# Fermi velocities of crystals of four elements

The values of Fermi velocities in this table are calculated, not measured. They come from WC runs in FLEUR for 11 crystals of four elements. All calculations start from structures that had been relaxed with PBEsol. Unlike the other columns, the mean atomic mass follows directly from the formula.

```
crystal           mean Fermi velocity (×10⁵ m/s)  mean atomic mass (u)
VMnAsP (P3m1)                               2.27                 52.94
TiGaFeCo (F-43m)                            2.32                 58.09
NiAgPCl (R3m)                               2.34                 58.25
LiPtRhBi (F-43m)                            2.84                128.48
ZrTaCN (P3m1)                               2.97                 74.55
AlNiRuW (F-43m)                             2.98                 92.65
FeCoRuSi (F-43m)                            3.03                 60.98
CoNiSiGe (Pmm2)                             3.13                 54.59
MnFePdPt (Pmm2)                             3.35                103.07
CoNiSiGe (P4mm)                             3.40                 54.59
GaInAsN (P3m1)                              4.45                 68.37
```

The mean atomic mass and the Fermi velocity show no clear relation in this table.